## Point defects in crystals that contain antimony and their distance to the site's neighbours and change in volume per atom

The table below lists the distance to the site's neighbours and change in volume per atom of 8 point defects in crystals that contain antimony. All values were calculated with PBEsol in Quantum ESPRESSO 7.5.

| crystal | crystal structure | defect | mean distance to neighbours (Å) | change in volume (%) |
|---|---|---|---|---|
| CdSnSbP | R3m | Se-doped, cell of 28 atoms | 2.720 | 1.410 |
| GaInSb2 | P3m1 | Hg-doped, cell of 36 atoms | 2.777 | 0.631 |
| KCdSb | P4/nmm | Ga-doped, cell of 24 atoms | 2.853 | 0.227 |
| Cu2Sb | P4/nmm | Ni-doped, cell of 24 atoms | 2.631 | -0.863 |
| Rh4SbAs | R-3m | 25% P | 2.409 | -1.120 |
| BaCdSbF | P4/nmm | 12.5% Si | 2.721 | -1.147 |
| LiZnSb | P6_3mc | 12.5% S | 2.863 | -2.046 |
| AlInSbP | R3m | 14.3% Be | 2.359 | -2.280 |

Within this set of crystals, the distance to the site's neighbours and the change in volume per atom showed no clear connection. The 3 crystals that contain cadmium had a mean change in volume per atom of 0.163 %, against -1.136 % for the others.